## Summary of minimum direct gap and electron affinity for sheets that contain bromine

Calculations with HSE06@PBE in GPAW gave the minimum direct gap and electron affinity listed here for 7 sheets that contain bromine. All structures had first been relaxed with r2SCAN+D3(BJ).

| crystal | form | minimum direct gap (eV) | electron affinity (eV) |
|---|---|---|---|
| CdGeBr6 | 2 layers | 2.5 | 5.2 |
| BiBrO | 2 layers | 3.6 | 4.6 |
| ZrBrN | 2 layers | 3.1 | 3.9 |
| CdBr2 | turned 180°, Br over Br | 4.2 | 3.7 |
| IrBr3 | 2 layers | 2.9 | 3.6 |
| ZrPbBr6 | 2 layers | 4.0 | 3.5 |
| AuBr | 3 layers | 2.5 | 3.2 |

In this set, the minimum direct gap did not follow the electron affinity in any recognisable pattern. CdGeBr6 had the largest electron affinity, 5.2 eV, and AuBr the smallest, 3.2 eV.